# Computed values for films that contain indium: ionisation energy, electron affinity and band gap

These are my WC results from SIESTA 5.4.2 for 9 films that contain indium, listing the ionisation energy, electron affinity and band gap of each. Before these calculations, the geometries had already been relaxed with PBEsol.

```
crystal	crystal structure	film	ionisation energy (eV)	electron affinity (eV)	band gap (eV)
Ga2InN3(100)	Cmc2_1	14.9 Å	6.0	4.8	1.3
AlIn2As3(010)	Imm2	12.6 Å	4.9	3.9	1.0
Sc3InN4(11-20)	R-3m	6.4 Å	3.7	2.8	0.9
InBSbP(11-20)	P3m1	3.9 Å	5.1	4.1	0.9
Al3Ga2InAs6(010)	Cm	18.3 Å	5.0	4.2	0.9
InAs(110)	zinc blende	10.8 Å	4.8	4.1	0.7
In2TeC(11-20)	R3m	7.9 Å	4.8	4.1	0.7
GaInN2(11-20)	P3m1	5.0 Å	5.2	4.6	0.7
Sc2InN3(001)	Immm	19.2 Å	3.5	3.0	0.5
```

I see a tendency for a higher ionisation energy to come with a larger electron affinity, with a few entries that don't follow it. I'd point to AlIn2As3(010) and InAs(110) as one exception. The ionisation energy is 4.9 eV for AlIn2As3(010) and 4.8 eV for InAs(110), while the electron affinity is 3.9 eV for AlIn2As3(010) and 4.1 eV for InAs(110), so the electron affinity of AlIn2As3(010) is smaller despite its higher ionisation energy. Of all the entries, Ga2InN3(100) comes out with the largest electron affinity (4.8 eV), while the smallest electron affinity belongs to Sc3InN4(11-20) (2.8 eV). The 3 crystals that contain gallium have a mean electron affinity of 4.5 eV, the others one of 3.7 eV.